Below are 8 crystals that contain palladium with their net spin moment per atom, density of states near the Fermi level and degree of spin polarisation near the Fermi level, calculated with r2SCAN using the unnamed code. The structures come from an earlier relaxation with LDA. Unlike the other columns, the mean atomic mass needs no calculation. The formula gives it.

<table>
<tr><th>crystal</th><th>structure</th><th>net moment per atom (μB)</th><th>DOS within 0.2 eV of the Fermi level (states/eV per atom)</th><th>mean atomic mass (u)</th><th>degree of spin polarisation (%)</th></tr>
<tr><td>Ni3Pd</td><td>Pmm2</td><td>0.6</td><td>1.603</td><td>70.6</td><td>83</td></tr>
<tr><td>Co2Ni2Pd</td><td>I4mm</td><td>1.1</td><td>0.823</td><td>68.3</td><td>64</td></tr>
<tr><td>Co5Pd2Pt</td><td>P3m1</td><td>1.2</td><td>0.780</td><td>87.8</td><td>57</td></tr>
<tr><td>Co5NiPd2</td><td>P3m1</td><td>1.3</td><td>0.781</td><td>70.8</td><td>62</td></tr>
<tr><td>Co3Pd</td><td>Pmm2</td><td>1.5</td><td>0.661</td><td>70.8</td><td>63</td></tr>
<tr><td>FeCo5Pd2</td><td>P3m1</td><td>1.5</td><td>0.845</td><td>70.4</td><td>66</td></tr>
<tr><td>Fe3NiPdPt</td><td>P3m1</td><td>1.7</td><td>0.606</td><td>88.0</td><td>60</td></tr>
<tr><td>Mn2CoPd</td><td>Pmmm</td><td>2.3</td><td>0.754</td><td>68.8</td><td>42</td></tr>
</table>

On the whole, the net spin moment per atom drops as the density of states near the Fermi level rises, though not in every case. FeCo5Pd2 and Co5Pd2Pt are an exception. FeCo5Pd2 has a higher density of states near the Fermi level than Co5Pd2Pt (0.845 states/eV per atom and 0.780 states/eV per atom), but a larger net spin moment per atom (1.5 μB and 1.2 μB). The range of net spin moment per atom runs from 0.6 μB for Ni3Pd up to 2.3 μB for Mn2CoPd.